Crystals of two elements: minimum direct gaps

For 11 crystals of two elements, the table gives minimum direct gaps. Everything in it was computed with revPBE in FLEUR MaX-R8.1. Before these calculations, the structures had been relaxed with r2SCAN, which is another method. The mean atomic mass is taken from the formula, not from any of the calculations.

| crystal | structure | minimum direct gap (eV) | mean atomic mass (u) |
|---|---|---|---|
| SiO2 | P6_222 | 6.130 | 20 |
| LaCl3 | P6_3/m | 3.879 | 61 |
| Rb2S | antifluorite | 2.614 | 68 |
| HfO2 | rutile | 4.055 | 70 |
| InP | zinc blende | 0.690 | 73 |
| Rb2Se | antifluorite | 2.365 | 83 |
| Rb2Te | antifluorite | 2.326 | 100 |
| CdTe | zinc blende | 0.777 | 120 |
| LaI3 | P6_3/m | 2.208 | 130 |
| PbSe | rock salt | 0.442 | 143 |
| PbTe | rock salt | 0.852 | 167 |

Of all the crystals listed, SiO2 has the largest minimum direct gap and PbSe the smallest minimum direct gap: 6.130 eV and 0.442 eV, respectively. There is a general tendency for the mean atomic mass to be lower where the minimum direct gap is larger, with some exceptions. LaI3 and InP go against it. The minimum direct gap of LaI3 is larger than that of InP (2.208 eV and 0.690 eV), but the mean atomic mass of LaI3 is higher: 130 u compared with 73 u. Going down the group in Rb2S 2.614 eV, Rb2Se 2.365 eV, Rb2Te 2.326 eV, the minimum direct gap falls with each step.